Below are 6 crystals that contain strontium with their density and volume per atom. The values were calculated with PBE, using the unnamed plane-wave code. The mean atomic masses are taken from the formulas and were not calculated.

| crystal | density (g/cm³) | mean atomic mass (u) | volume per atom (Å³) |
|---|---|---|---|
| Sr2Br (P4_2/nmc) | 2.889 | 85 | 48.9 |
| SrBr2 (anatase) | 3.102 | 82 | 44.1 |
| Sr3Ti2O3 (P-62m) | 3.378 | 51 | 25.0 |
| SrSi4 (Cmmm) | 3.040 | 40 | 21.8 |
| SrInO4 (P4/mmm) | 4.476 | 44 | 16.5 |
| SrAl2O2 (P6/mmm) | 3.594 | 35 | 16.0 |

Crystals with a higher mean atomic mass mostly have a larger volume per atom as well, though not without exceptions. SrInO4 and SrSi4 go against this. The mean atomic mass of SrInO4 is higher (44 u against 40 u), but its volume per atom is smaller (16.5 Å³ against 21.8 Å³). The volume per atom ranges from 16.0 Å³ for SrAl2O2 to 48.9 Å³ for Sr2Br. The 3 crystals that contain oxygen have a mean volume per atom of 19.2 Å³. For the others the mean is 38.3 Å³.

PBE usually overestimates volumes slightly, and the densities are correspondingly slightly too low.